### Ionisation energy and band gap in a set of films that contain selenium

The table lists 12 films that contain selenium with their ionisation energy and band gap, calculated with LDA in CP2K 2026.2. Before these calculations, the crystal structures had been relaxed with r2SCAN.

```
crystal          crystal structure   film  ionisation energy (eV)  band gap (eV)
Mg3Se2S(11-20)                P3m1  4.1 Å                   6.285            2.7
CdPbSeS(11-20)                 R3m  6.1 Å                   5.205            1.4
LaSeF(11-20)              P6_3/mmc  4.2 Å                   6.197            1.7
Cd2SeS(11-20)                 P3m1  4.2 Å                   6.204            2.3
Pb5Se2S3(11-20)               R-3m  8.5 Å                   4.812            1.1
Zn5SeS4(100)                  Imm2  7.7 Å                   6.014            2.2
MgCdSe2(11-20)                R-3m  7.9 Å                   5.221            0.4
InAgSe2(110)                 I-42d  4.3 Å                   6.001            1.8
BiSeI(010)                    Pnma  6.3 Å                   5.697            1.3
Cd5Se4S(100)                  Immm  3.9 Å                   5.731            1.4
Cd3SeS2(11-20)               P-3m1  3.9 Å                   5.488            0.9
ZnCd2Se2S(100)               I-4m2  4.2 Å                   5.847            2.0
```

Comparing any two crystals, the one with the larger band gap usually has the higher ionisation energy too. The tendency does not hold for CdPbSeS(11-20) and Cd3SeS2(11-20). Although CdPbSeS(11-20) has the larger band gap, 1.4 eV compared with 0.9 eV, its ionisation energy of 5.205 eV is lower than the 5.488 eV of Cd3SeS2(11-20). Among these crystals, Pb5Se2S3(11-20) has the lowest ionisation energy, 4.812 eV, while that of Mg3Se2S(11-20) is highest, 6.285 eV.